Crystals of three elements: calculated maximum zone-centre phonon frequency without LO shift, mean nearest-neighbour distance and minimum optical phonon frequency

I ran PET-MAD-S 1.6 calculations in UPET 0.3.1 for 10 crystals of three elements and collected their maximum zone-centre phonon frequency without LO shift, mean nearest-neighbour distance and minimum optical phonon frequency in the table below. The column with the mean atomic mass comes from the formula alone.

```
crystal             mean atomic mass (u)  max. phonon at Γ, no LO shift (cm⁻¹)  mean nearest-neighbour distance (Å)  min. optical phonon at Γ (cm⁻¹)
W3MoO12 (I4mm)                     52.47                               1025.87                                1.807                           −168.0
Mo2P3F3 (Cmmm)                     42.73                                516.86                                2.144                           −165.5
CaMgC4 (Cmmm)                      18.74                               1971.96                                1.615                           −126.9
KNbO3 (P4mm)                       36.00                                603.91                                2.088                           −122.2
Cs3Na2Br5 (I4/mmm)                 84.42                                158.70                                3.228                            −76.1
InAg4Ge (P-6m2)                   103.16                                166.88                                2.778                            −42.0
In4AsP3 (Pmm2)                     78.39                                325.56                                2.567                             54.8
SrHfN2 (R-3m)                      73.53                                621.32                                2.343                            102.7
TaWGe4 (P4/mmm)                   109.22                                246.15                                2.719                            119.2
TiNb5N6 (R32)                      49.70                                685.14                                2.189                            186.7
```

In general, a larger mean nearest-neighbour distance goes with a lower maximum zone-centre phonon frequency without LO shift in this set, with some exceptions. I find that SrHfN2 and Mo2P3F3 break the tendency. SrHfN2 has the larger mean nearest-neighbour distance (2.343 Å to 2.144 Å), while its maximum zone-centre phonon frequency without LO shift, 621.32 cm⁻¹, is higher than that of Mo2P3F3, 516.86 cm⁻¹. The phonon table uses negative numbers for imaginary frequencies. If the table contains one, the structure is not stable in the form shown, and I treat it accordingly.